### Calculated maximum shift of a host atom and outward shift of the neighbours of tellurium vacancies in crystals that contain selenium

The table holds maximum shift of a host atom and outward shift of the neighbours for 14 tellurium vacancies in crystals that contain selenium. The values come from MACE-MPA-0 calculations run in MACE 0.3.16.

```
crystal       crystal structure                                                       defect  max. shift of a host atom (Å)  mean outward shift of neighbours (Å)
Ge2SnTe2Se                   Cm                   Te vacancy (site 2 of 2), cell of 23 atoms                          2.295                                 -0.49
Cd4HgTe4Se                 Imm2                  Te vacancy (next to 4 Cd), cell of 29 atoms                          0.893                                 -0.38
Cd4TeSe3                   P3m1                                 Te vacancy, cell of 31 atoms                          0.700                                 -0.33
GeSb2Te3Se                    –  Te vacancy (next to 3 Ge and 3 Sb), sheet, cell of 27 atoms                          0.593                                 -0.19
MoTeSe                        –                          Te vacancy, sheet, cell of 35 atoms                          0.308                                 -0.13
Sn2TeSe                    R-3m                                 Te vacancy, cell of 27 atoms                          0.389                                 -0.10
Bi2Sb2Te4SeS                  –            Te vacancy (site 4 of 4), sheet, cell of 19 atoms                          0.223                                 -0.04
Zn2TeSe                    P3m1                   Te vacancy (site 2 of 3), cell of 35 atoms                          0.862                                 -0.04
Mg2Zn4Te5Se                P3m1                   Te vacancy (site 4 of 5), cell of 35 atoms                          1.186                                 -0.02
Sc2GeTe3Se                    –            Te vacancy (site 2 of 3), sheet, cell of 27 atoms                          0.101                                  0.01
Pt3Te5Se                     R3                   Te vacancy (site 2 of 3), cell of 35 atoms                          0.131                                  0.08
Hf3Te3Se2S                    –            Te vacancy (site 2 of 3), sheet, cell of 26 atoms                          0.275                                  0.26
Hf4Te4SeS3                    –            Te vacancy (site 2 of 2), sheet, cell of 35 atoms                          0.298                                  0.29
HfTeSe                        –                          Te vacancy, sheet, cell of 35 atoms                          0.301                                  0.30
```

Crystals with a larger maximum shift of a host atom mostly have a smaller outward shift of the neighbours. The Te vacancy in Mg2Zn4Te5Se goes against this: its maximum shift of a host atom is larger than that of the Te vacancy in GeSb2Te3Se (1.186 Å against 0.593 Å), yet its outward shift of the neighbours is larger (-0.02 Å against -0.19 Å). The largest maximum shift of a host atom in the table belongs to the Te vacancy in Ge2SnTe2Se (2.295 Å), the smallest to the Te vacancy in Sc2GeTe3Se (0.101 Å).